Results for crystals that contain scandium: volume per atom, band gap and effective electron mass

Here we have 17 crystals that contain scandium. Their volume per atom, band gap and effective electron mass were computed with PBE, using VASP.

| crystal | volume per atom (Å³) | band gap (eV) | electron mass (mₑ) |
|---|---|---|---|
| ScAlBr6 (R-3) | 28.108 | 2.06 | 1.1 |
| ScAg3Bi2Se6 (P-3m1) | 24.257 | 0.52 | 0.1 |
| La3ScCl4O4 (I4mm) | 19.118 | 3.98 | 2.2 |
| CsK2ScV2O8 (P-3m1) | 16.721 | 3.06 | 1.3 |
| YScInN3 (Cmmm) | 13.225 | 0.62 | 0.1 |
| ScTa2GaO8 (Cm) | 13.120 | 3.52 | 3.3 |
| YScBN3 (Pm) | 13.055 | 0.88 | 0.7 |
| Sc2TaNbO8 (Pmma) | 12.163 | 2.18 | 1.0 |
| YSc6InN8 (C2/m) | 12.158 | 0.43 | 0.3 |
| Y2Sc3Al2InN8 (Pmm2) | 11.896 | 0.73 | 0.3 |
| ScZnGaO4 (R3m) | 11.706 | 2.26 | 0.3 |
| Sc2GaInN4 (I-4m2) | 11.592 | 1.55 | 0.3 |
| Sc2GaInN4 (Pmm2) | 11.541 | 1.57 | 0.4 |
| Sc3AlInN5 (Cm) | 11.262 | 0.94 | 0.5 |
| ScGa3O6 (P-3m1) | 11.037 | 2.15 | 0.3 |
| ScAl2GaO6 (P-3m1) | 10.259 | 3.22 | 0.4 |
| ScAlO3 (I4/mcm) | 9.620 | 2.77 | 1.2 |

The largest band gap in the table belongs to La3ScCl4O4 (3.98 eV), the smallest to YSc6InN8 (0.43 eV). On the whole, the band gap follows the effective electron mass: a crystal with a larger effective electron mass usually has a larger band gap.

The tendency does not hold for YScBN3 compared with ScZnGaO4. Although the effective electron mass of YScBN3 is larger, at 0.7 mₑ against 0.3 mₑ, its band gap of 0.88 eV is smaller than the 2.26 eV of ScZnGaO4. If we split the table, the 8 crystals that contain oxygen average 2.89 eV in band gap, the remaining ones 1.03 eV. As a rule, PBE underestimates band gaps compared with measurement. The volumes here come from PBE, which usually makes them slightly larger than measured and the densities slightly too low.